We calculated transverse speed of sound, Poisson's ratio and longitudinal speed of sound for 11 crystals that contain carbon with PET-MAD-S 1.6 in UPET, and the results are collected in the table below. The average atomic mass needs no calculation of this kind, since the formula fixes it.

```
crystal               transverse speed of sound (km/s)  mean atomic mass (u)  Poisson's ratio  longitudinal speed of sound (km/s)
Nb2Si2CN (P4mm)                                    3.9                  44.7            0.312                                7.40
TaSi3Ge2C2 (P3m1)                                  3.1                  54.3            0.308                                5.87
BeGeTeC (I2_12_12_1)                               3.1                  55.3            0.259                                5.52
Zr3Hf3C5N (P31m)                                   3.7                  73.6            0.240                                6.32
HfTaNbC3 (Imm2)                                    3.8                  81.4            0.232                                6.40
Hf2SiC (Pmn2_1)                                    3.0                  99.3            0.228                                5.02
Si5Ge2C3 (Imm2)                                    5.0                  32.2            0.218                                8.30
Si5PbC6 (Cm)                                       5.4                  35.0            0.200                                8.78
Zr2Hf2CN2 (I-4m2)                                  3.7                  82.8            0.198                                6.09
VWC2 (Pmm2)                                        4.6                  64.7            0.174                                7.29
SiC (wurtzite)                                     7.3                  20.0            0.174                               11.64
```

Sorting by longitudinal speed of sound mostly sorts by transverse speed of sound as well: crystals with a higher longitudinal speed of sound generally show a higher transverse speed of sound. Compare Nb2Si2CN with VWC2: Nb2Si2CN has the higher longitudinal speed of sound, 7.40 km/s against 7.29 km/s, and still its transverse speed of sound is lower, 3.9 km/s against 4.6 km/s. SiC comes out on top for transverse speed of sound with 7.3 km/s, while Hf2SiC sits at the bottom with 3.0 km/s.